# Computed Poisson's ratio and estimated Vickers hardness of selected crystals that contain indium

For 18 crystals that contain indium, the Poisson's ratio and estimated Vickers hardness were calculated with SevenNet-0, using SevenNet 0.13.0, and are listed in the table.

| crystal | structure | Poisson's ratio | estimated Vickers hardness (GPa) |
|---|---|---|---|
| Al2In3As5 | Imm2 | 0.3068 | 3 |
| Al2In3As4P | Imm2 | 0.3098 | 4 |
| GaIn5As5P | Cm | 0.3121 | 3 |
| In6As5P | Cm | 0.3173 | 3 |
| Ga5InSb3As3 | Cm | 0.3200 | 3 |
| InAs | wurtzite | 0.3203 | 2 |
| AlIn2AsP2 | P3m1 | 0.3215 | 3 |
| AlInAsP | P3m1 | 0.3219 | 4 |
| Ga3InSb2P2 | Cm | 0.3312 | 3 |
| AlIn3BP5 | Cm | 0.3371 | 4 |
| In7Sb2P5 | R3m | 0.3399 | 2 |
| GaIn2BAs4 | Pm | 0.3402 | 3 |
| Al2Ga3InSb6 | P3m1 | 0.3406 | 2 |
| In6Sb2AsP3 | P31m | 0.3448 | 2 |
| In3SbAs2 | P3m1 | 0.3462 | 2 |
| Al2GaInSb4 | I-42m | 0.3475 | 2 |
| In5Sb3P2 | I-4m2 | 0.3587 | 2 |
| In2SbP | P-4m2 | 0.3605 | 2 |

In most cases, a crystal whose Poisson's ratio is higher has a lower estimated Vickers hardness. Compare GaIn2BAs4 with InAs: the Poisson's ratio is 0.3402 for GaIn2BAs4 and 0.3203 for InAs, so GaIn2BAs4 has the higher Poisson's ratio. Its estimated Vickers hardness, however, is higher, 3 GPa against 2 GPa. AlInAsP and Al2In3As5 also run against the tendency: AlInAsP has the higher Poisson's ratio (0.3219 against 0.3068), yet its estimated Vickers hardness is higher (4 GPa against 3 GPa). The mean Poisson's ratio is 0.3433 among the 9 crystals that contain antimony and 0.3208 among those that do not. Some of these crystals exist only on paper, and calculations of this kind do not show which of them can be made.